## Crystals of the WC type, calculated lattice parameter c, volume per atom and Poisson's ratio

The table holds lattice parameter c, volume per atom and Poisson's ratio for 10 crystals of the WC type. The values come from PET-OMat-S calculations run in UPET 0.3.1.

| crystal | c (Å) | volume per atom (Å³) | Poisson's ratio |
|---|---|---|---|
| MoP | 3.20 | 14.49 | 0.224 |
| NbP | 3.34 | 16.21 | 0.239 |
| TaP | 3.34 | 15.94 | 0.238 |
| CuIr | 4.36 | 13.49 | 0.339 |
| WGe | 3.78 | 15.93 | 0.332 |
| TaAs | 3.49 | 17.63 | 0.250 |
| HfV | 4.64 | 18.32 | 0.465 |
| CoCu | 4.23 | 11.35 | 0.331 |
| TaN | 2.89 | 10.96 | 0.237 |
| WC | 2.85 | 10.57 | 0.216 |

Of all entries, HfV has the highest Poisson's ratio, at 0.465, and WC the lowest, at 0.216. The tendency is clear but not strict: a higher Poisson's ratio usually means a larger lattice parameter c. The tendency fails for WGe and CoCu. Although WGe has the higher Poisson's ratio (0.332 against 0.331), its lattice parameter c is smaller (3.78 Å against 4.23 Å). Poisson's ratio grows steadily down the group: TaN 0.237, TaP 0.238, TaAs 0.250.